### A table of crystals that contain cobalt with their elastic constant C12 and transverse speed of sound

In this exercise we examine 16 crystals that contain cobalt. The table reports their elastic constant C12 and transverse speed of sound, each calculated with MACE-MPA-0 as implemented in MACE.

```
crystal	C12 (GPa)	transverse speed of sound (km/s)
TiCo3Ru3Mo (P-4m2)	175.3	3.2
FeCo3Ni3Pd (P4mm)	143.7	3.2
Fe3Co2Ni (P4/mmm)	169.6	3.1
Ti2Co3Pt3 (R-3m)	164.4	3.1
TaCo2Ir (P4/mmm)	236.3	3.1
Co2Ni2RuSi10 (R3m)	137.8	3.0
Al4CoNi2Pt (P4/mmm)	144.7	2.9
Co7Pd6Pt (P4/mmm)	72.0	2.9
Co2NiPt (R3m)	153.6	2.8
Co2Cu3 (R-3m)	127.6	2.8
HfCoSi (half-Heusler)	132.5	2.8
Co3Pd3Si2Ge (P-6)	122.7	2.8
Sc2CoSn (P4/mmm)	33.8	2.5
Co2AgW (P4/mmm)	112.6	2.4
Hf4CoIr3Sb4 (P-43m)	110.3	2.4
Zr7Co6 (R-3m)	87.5	2.3
```

Among these crystals, TaCo2Ir has the highest elastic constant C12 and Sc2CoSn the lowest. A higher transverse speed of sound is generally accompanied by a higher elastic constant C12 in this table. One exception is Co2Ni2RuSi10. Its transverse speed of sound of 3.0 km/s exceeds the 2.8 km/s of Co2NiPt, while its elastic constant C12, at 137.8 GPa, is lower than that of Co2NiPt, at 153.6 GPa. The tendency also fails for Co7Pd6Pt compared with Co2Cu3. The transverse speed of sound of Co7Pd6Pt is higher, 2.9 km/s as opposed to 2.8 km/s, yet Co7Pd6Pt has the lower elastic constant C12, 72.0 GPa as against 127.6 GPa.